A table of transverse speed of sound, shear modulus, longitudinal speed of sound and mean nearest-neighbour distance for crystals of space group P4/mmm

We calculated the transverse speed of sound, shear modulus, longitudinal speed of sound and mean nearest-neighbour distance of 10 crystals of space group P4/mmm with SevenNet-l3i5 in SevenNet 0.13.0 and list the results below.

| crystal | transverse speed of sound (km/s) | shear modulus (GPa) | longitudinal speed of sound (km/s) | mean nearest-neighbour distance (Å) |
|---|---|---|---|---|
| Ba3CdP2O | 1.733 | 13 | 3.3 | 2.579 |
| GaInSe2 | 1.870 | 21 | 3.5 | 2.874 |
| Ti2AlRu | 2.050 | 26 | 5.6 | 2.686 |
| Mg4GeSn | 2.172 | 16 | 4.5 | 2.830 |
| NbRhIr2 | 2.360 | 89 | 5.1 | 2.769 |
| CaSn2PbO6 | 3.328 | 78 | 6.0 | 2.210 |
| Ba2HfNbO6 | 3.339 | 81 | 6.1 | 2.256 |
| Ba2GaSbO6 | 3.538 | 84 | 5.9 | 2.170 |
| BaCaZr2O6 | 3.744 | 71 | 7.0 | 2.264 |
| ReMoO6 | 4.353 | 107 | 7.9 | 1.897 |

At the top of the mean nearest-neighbour distance scale stands GaInSe2 with 2.874 Å, at the bottom ReMoO6 with 1.897 Å. The transverse speed of sound broadly decreases as the mean nearest-neighbour distance increases across the table. Compared with Ba3CdP2O, Mg4GeSn has a larger mean nearest-neighbour distance (2.830 Å against 2.579 Å) but a higher transverse speed of sound (2.172 km/s against 1.733 km/s), contrary to the trend. A further exception is BaCaZr2O6, which has a larger mean nearest-neighbour distance than CaSn2PbO6 (2.264 Å against 2.210 Å) but a higher transverse speed of sound (3.744 km/s against 3.328 km/s).